Using r2SCAN+rVV10 in VASP, we calculate the work function and density of states near the Fermi level for each of 8 films that contain arsenic. The table shows the values. These calculations start from structures that we relax beforehand with PBE.

| crystal | crystal structure | film | work function (eV) | DOS within 0.2 eV of the Fermi level (states/eV per atom) |
|---|---|---|---|---|
| Fe2As(100) | P4/nmm | 7.3 Å | 4.7 | 0.7 |
| NiAs(10-10) | NiAs type | 9.5 Å | 5.1 | 0.7 |
| BaCuRuAs2(100) | I-4m2 | 4.1 Å | 4.3 | 0.6 |
| LiCoAs(100) | P4/nmm | 9.4 Å | 4.3 | 0.6 |
| TiAlAs(010) | Fdd2 | 11.1 Å | 3.9 | 0.6 |
| TiAs(11-20) | P6_3/mmc | 5.5 Å | 4.4 | 0.6 |
| NbMoAs4(100) | C2/m | 12.6 Å | 4.9 | 0.4 |
| B2AsN(010) | C2/m | 3.9 Å | 5.0 | 0.2 |

Sorting by work function leaves the density of states near the Fermi level without a clear pattern. Of all entries, NiAs(10-10) shows the largest work function (5.1 eV) and TiAlAs(010) the smallest work function (3.9 eV).